# Crystals of space group Immm: calculated transverse speed of sound, mean nearest-neighbour distance and longitudinal speed of sound

This table records the calculated transverse speed of sound, mean nearest-neighbour distance and longitudinal speed of sound for 12 crystals of space group Immm. All calculations were done with SevenNet-0 in SevenNet.

| crystal | transverse speed of sound (km/s) | mean nearest-neighbour distance (Å) | longitudinal speed of sound (km/s) |
|---|---|---|---|
| Sc4AlN5 | 5.173 | 2.172 | 9.27 |
| Ti4NbN5 | 4.524 | 2.123 | 8.73 |
| YZrB4 | 4.542 | 2.109 | 7.89 |
| Zr4TiN5 | 3.917 | 2.251 | 7.73 |
| Mg4CdO5 | 3.962 | 2.118 | 7.30 |
| Sc2TaNbO8 | 3.764 | 2.015 | 7.15 |
| Nb3VO8 | 3.205 | 2.031 | 6.79 |
| ZrHf3O8 | 3.333 | 2.098 | 6.21 |
| Hf3C2N | 3.242 | 2.295 | 5.78 |
| NiCu2Rh2 | 2.328 | 2.461 | 5.18 |
| Co4Ni | 2.669 | 2.459 | 5.07 |
| MnFeNi5Pt | 2.317 | 2.539 | 4.82 |

Sc4AlN5 gave the highest longitudinal speed of sound of all the crystals listed (9.27 km/s), and MnFeNi5Pt gave the lowest longitudinal speed of sound (4.82 km/s). The longitudinal speed of sound and the transverse speed of sound mostly rose together: crystals with a higher longitudinal speed of sound generally showed a higher transverse speed of sound. Against this tendency, Ti4NbN5 had a higher longitudinal speed of sound than YZrB4 (8.73 km/s against 7.89 km/s) but a transverse speed of sound that was lower (4.524 km/s against 4.542 km/s).